# Mean nearest-neighbour distance, maximum zone-centre phonon frequency without LO shift and density of crystals that contain tellurium

The table that follows gathers 10 crystals that contain tellurium together with their mean nearest-neighbour distance, maximum zone-centre phonon frequency without LO shift and density. The values are not measured but calculated, with Stillinger-Weber as implemented in LAMMPS.

| crystal | structure | mean nearest-neighbour distance (Å) | max. phonon at Γ, no LO shift (cm⁻¹) | density (g/cm³) |
|---|---|---|---|---|
| Zn2CdTe2Se | I-4m2 | 2.60 | 301.72 | 5.68 |
| Hg2TeS | P6_3mc | 2.60 | 328.83 | 8.03 |
| Zn3HgTe3Se | R3m | 2.61 | 301.49 | 6.35 |
| Hg6Te3SeS2 | P31m | 2.62 | 325.02 | 8.08 |
| Hg5TeSe4 | Imm2 | 2.65 | 213.84 | 8.23 |
| Hg4Te2SeS | R3m | 2.65 | 323.56 | 8.11 |
| Zn2HgTe3 | P6_3mc | 2.66 | 271.26 | 6.58 |
| Zn2HgTe3 | Imm2 | 2.67 | 270.61 | 6.58 |
| Cd2Hg3Te2Se3 | R3m | 2.67 | 241.21 | 7.24 |
| CdHg4Te5 | I-4m2 | 2.80 | 192.66 | 7.64 |

No crystal in the table exceeds Hg2TeS in maximum zone-centre phonon frequency without LO shift (328.83 cm⁻¹), and none falls below CdHg4Te5 (192.66 cm⁻¹). A higher maximum zone-centre phonon frequency without LO shift goes, in most cases, with a smaller mean nearest-neighbour distance. A counterexample: Hg6Te3SeS2 (maximum zone-centre phonon frequency without LO shift 325.02 cm⁻¹, mean nearest-neighbour distance 2.62 Å) and Zn2CdTe2Se (maximum zone-centre phonon frequency without LO shift 301.72 cm⁻¹, mean nearest-neighbour distance 2.60 Å). The maximum zone-centre phonon frequency without LO shift of Hg6Te3SeS2 is higher, yet its mean nearest-neighbour distance is larger. I have separated the 3 crystals that contain sulfur from the rest. Their mean maximum zone-centre phonon frequency without LO shift is 325.80 cm⁻¹, against 256.11 cm⁻¹ for the others.